### Calculated density and volume per atom for crystals of two elements

This entry collects the density and volume per atom of 12 crystals of two elements. All values come from SevenNet-l3i5 calculations run in SevenNet.

```
crystal,structure,density (g/cm³),volume per atom (Å³)
Na2Au,I4/mcm,5.15,26.094
Ru5Re,P-62m,13.56,14.111
LiBi,CsCl type,7.66,23.403
WGe,Pmma,13.91,15.308
Ti3Ag5,Amm2,8.13,17.429
RhRu5,R32,12.07,13.948
Zr3As4,I-43d,6.99,19.465
AsTe,rock salt,6.43,26.155
ZrTe,NiAs type,7.51,24.179
CeAl4,I4/mmm,4.05,20.350
CoNi3,P6_3/mmc,8.99,10.857
ZnNi3,Cu3Au type,8.81,11.376
```

No crystal here exceeds AsTe in volume per atom, and none falls below CoNi3, whose value of 10.857 Å³ compares with 26.155 Å³ for AsTe. Crystals with a larger volume per atom tend to have a lower density, though the trend is not strict. Among the crystals that break the pattern are WGe and CoNi3, where a larger volume per atom for WGe (15.308 Å³ against 10.857 Å³) goes with a higher density (13.91 g/cm³ against 8.99 g/cm³). The higher density of WGe comes entirely from its heavier atoms. Their mean mass of 128.24 u, compared with 58.75 u for CoNi3, more than makes up for the larger volume each atom occupies.